Below are 14 point defects in crystals that contain gallium with their change in volume per atom, distance to the site's neighbours and maximum gap near the Fermi level. All values were calculated with HSE06 using the unnamed code.

| crystal | crystal structure | defect | change in volume (%) | mean distance to neighbours (Å) | max. gap near the Fermi level (eV) |
|---|---|---|---|---|---|
| GaInTe2 | I4/mcm | Ti-doped, cell of 32 atoms | 1.034 | 2.62 | 0.33 |
| Ga4SnSb2Te | I-42m | I-doped, cell of 32 atoms | 2.214 | 2.99 | 0.58 |
| Ga2Te3 | I4_1md | P-doped, cell of 30 atoms | -0.701 | 2.36 | 0.72 |
| GaCd2AgTe4 | I-42m | Sn-doped, cell of 32 atoms | 2.054 | 2.91 | 0.77 |
| GaCuSe2 | I-42d | O-doped, cell of 40 atoms | -1.758 | 2.33 | 1.33 |
| Ga2Te5 | I4/m | 25% Zn | -3.998 | 2.67 | 1.34 |
| GaCuTe2 | I-42d | Al-doped, cell of 40 atoms | 0.031 | 2.63 | 1.45 |
| GaN | wurtzite | Bi-doped, cell of 36 atoms | 3.579 | 2.27 | 1.73 |
| GaP | zinc blende | 3.7% Bi | 1.734 | 2.59 | 2.03 |
| ZnGa2S4 | P-42m | Cd-doped, cell of 28 atoms | 2.162 | 2.51 | 3.04 |
| Ga4GeO8 | C2/m | 6.25% S | 5.119 | 2.24 | 3.14 |
| Ga2O3 | C2/m | Rh-doped, cell of 30 atoms | 0.652 | 2.03 | 3.17 |
| GaInO3 | P6_3/mmc | 7.14% Al | -0.418 | 1.87 | 3.35 |
| NbGaO4 | C2/m | S-doped, cell of 36 atoms | 3.329 | 2.25 | 3.83 |

Distance to the site's neighbours ranges from 1.87 Å for GaInO3 with 7.14% Al to 2.99 Å for I-doped Ga4SnSb2Te. The tendency is clear but not strict: a larger maximum gap near the Fermi level usually means a smaller distance to the site's neighbours. Al-doped GaCuTe2 goes against this: its maximum gap near the Fermi level is larger than that of P-doped Ga2Te3 (1.45 eV against 0.72 eV), yet its distance to the site's neighbours is larger (2.63 Å against 2.36 Å). Sn-doped GaCd2AgTe4 has a larger maximum gap near the Fermi level than Ti-doped GaInTe2 (0.77 eV against 0.33 eV), yet a larger distance to the site's neighbours (2.91 Å against 2.62 Å). This pair is a further exception. Averaged over the 4 crystals that contain oxygen, the distance to the site's neighbours is 2.10 Å. For the remaining crystals it is 2.59 Å.